**On the density and volume per atom of crystals of two elements**

For 12 crystals of two elements we list here the density and volume per atom, which were obtained from calculations with AM05, carried out in GPAW 26.7.0. Of the quantities in the table, only the mean atomic mass is not a calculated result, being given by the formula of each crystal.

\begin{tabular}{lrrrr}
\hline
crystal & structure & density (g/cm³) & mean atomic mass (u) & volume per atom (Å³) \\
\hline
NbW & rock salt & 12.5 & 138 & 18.37 \\
PtSe2 & CdI2 type & 9.6 & 118 & 20.41 \\
RuB2 & Pmmn & 7.7 & 41 & 8.79 \\
CuO & CsCl type & 7.6 & 40 & 8.74 \\
SnO2 & rutile & 6.9 & 50 & 12.12 \\
TiSe & CsCl type & 6.7 & 63 & 15.64 \\
SbAs & R3m & 6.5 & 98 & 25.17 \\
ZrB2 & P6/mmm & 6.2 & 38 & 10.00 \\
MoSe2 & P6\_3/mmc & 6.2 & 85 & 22.53 \\
ZrC & zinc blende & 5.4 & 52 & 15.95 \\
GaP & wurtzite & 4.1 & 50 & 20.64 \\
AlO & CsCl type & 3.5 & 21 & 10.28 \\
\hline
\end{tabular}

Of the crystals listed, SbAs has the largest volume per atom, 25.17 Å³, and CuO the smallest, at 8.74 Å³. Comparing the mean atomic mass with the volume per atom, one finds that the two mostly rise together, a higher mean atomic mass going with a larger volume per atom in most of the table. Compare NbW and MoSe2. Although the mean atomic mass of NbW is higher (138 u against 85 u), its volume per atom (18.37 Å³) is smaller than the 22.53 Å³ of MoSe2.